Computed formation energy, bulk modulus and mean nearest-neighbour distance, crystals of space group Pmm2

I used VASP with PBE to calculate the formation energy, bulk modulus and mean nearest-neighbour distance of the 14 crystals of space group Pmm2 in this table. The mean atomic mass column comes straight from the formula, not from the calculations.

```
crystal      formation energy (eV/atom)  mean atomic mass (u)  bulk modulus (GPa)  mean nearest-neighbour distance (Å)
SrTi2PbO6                        −2.749                    49                  58                                 2.00
AlGaInAsP2                       −0.387                    58                  67                                 2.43
Al3BSb2As2                       −0.028                    61                  65                                 2.46
AlGaIn2AsP3                      −0.337                    62                  65                                 2.46
AlGaSbP                          −0.269                    62                  60                                 2.49
Ca3SbAs                          −0.915                    63                  28                                 3.00
TaMoN2                           −0.745                    76                 338                                 2.20
NiPdGe2                          −0.268                    78                 125                                 2.47
Al3InSb4                         −0.151                    85                  46                                 2.72
GaInSbAs                         −0.177                    95                  46                                 2.63
Cd4TeSe2S                        −0.570                    96                  44                                 2.65
In4Sb3P                          −0.123                   107                  41                                 2.73
MgHgTeSe                         −0.598                   108                  38                                 2.70
ZrHf2Nb                           0.115                   135                 113                                 3.00
```

Similar mean atomic mass does not mean similar mean nearest-neighbour distance here: AlGaSbP (62 u, 2.49 Å) and Ca3SbAs (63 u, 3.00 Å). On the whole, the mean nearest-neighbour distance is larger where the mean atomic mass is higher. Cd4TeSe2S and Ca3SbAs go against this. Cd4TeSe2S has the higher mean atomic mass of the two, 96 u compared with 63 u, but its mean nearest-neighbour distance, 2.65 Å, is smaller than the 3.00 Å of Ca3SbAs.